Calculated minimum direct gap and mean nearest-neighbour distance for crystals that contain zinc

I calculated the minimum direct gap and mean nearest-neighbour distance of 12 crystals that contain zinc with PBEsol, using GPAW, and the table lists the results.

| crystal | minimum direct gap (eV) | mean nearest-neighbour distance (Å) |
|---|---|---|
| Zn2CdTe3 (C222) | 0.384 | 2.6840 |
| BaZnAsF (P4/nmm) | 0.218 | 2.5944 |
| MgZnHg2Se4 (Pmm2) | 0.152 | 2.5609 |
| ZnCd3Se4 (P3m1) | 0.568 | 2.5577 |
| ZnCd3Se4 (P-43m) | 0.628 | 2.5210 |
| Zn2Cd2Se3S (Pm) | 0.878 | 2.4326 |
| ZnCuAgSiSe4 (I-4) | 0.252 | 2.3776 |
| BaZnSO (Cmcm) | 2.341 | 2.2742 |
| Zn3Be2HgS6 (P3m1) | 0.971 | 2.2355 |
| MgZnRh4O8 (F-43m) | 0.752 | 2.0160 |
| Ta2ZnO6 (P4_2/mnm) | 2.820 | 1.9942 |
| ZnCdGe4O10 (Amm2) | 1.257 | 1.8877 |

The mean nearest-neighbour distance ranges from 1.8877 Å for ZnCdGe4O10 to 2.6840 Å for Zn2CdTe3. On the whole, the minimum direct gap is smaller where the mean nearest-neighbour distance is larger. The minimum direct gap of Zn2CdTe3 is larger than that of MgZnHg2Se4 (0.384 eV against 0.152 eV), even though Zn2CdTe3 has the larger mean nearest-neighbour distance (2.6840 Å against 2.5609 Å). I also find the tendency broken by ZnCd3Se4 (P3m1) and ZnCuAgSiSe4. The mean nearest-neighbour distance of ZnCd3Se4 (P3m1) is larger, 2.5577 Å compared with 2.3776 Å for ZnCuAgSiSe4, but its minimum direct gap is larger, at 0.568 eV against 0.252 eV. Compare MgZnRh4O8 and Ta2ZnO6: similar mean nearest-neighbour distance, 2.0160 Å and 1.9942 Å, but distinctly different minimum direct gap, 0.752 eV and 2.820 eV.